# Calculated density, volume per atom and band gap of crystals of three elements

The table gives density, volume per atom and band gap for 8 crystals of three elements, calculated with PBE in GPAW 26.7.0.

| crystal | density (g/cm³) | volume per atom (Å³) | band gap (eV) |
|---|---|---|---|
| Na3PS4 (I-42m) | 1.80 | 26.359 | 2.700 |
| CsMgCl3 (P6_3/mmc) | 2.92 | 29.965 | 5.125 |
| CaZn3O4 (Amm2) | 4.40 | 14.168 | 1.245 |
| Zr3HfS8 (Pmmm) | 4.82 | 20.355 | 0.000 |
| TiAlCo (P3m1) | 5.15 | 14.372 | 0.000 |
| BaGa2As2 (P2_1/c) | 5.27 | 26.864 | 1.100 |
| TaNbP2 (Pmm2) | 8.72 | 15.984 | 0.000 |
| CrAuTe2 (P-3m1) | 8.77 | 23.860 | 0.000 |

Crystals with a larger band gap mostly have a lower density. BaGa2As2 and Zr3HfS8 are an exception. The band gap of BaGa2As2, 1.100 eV, exceeds that of Zr3HfS8, 0.000 eV, yet the density of BaGa2As2 is higher: 5.27 g/cm³ against 4.82 g/cm³. Band gaps calculated with PBE are usually smaller than measured ones.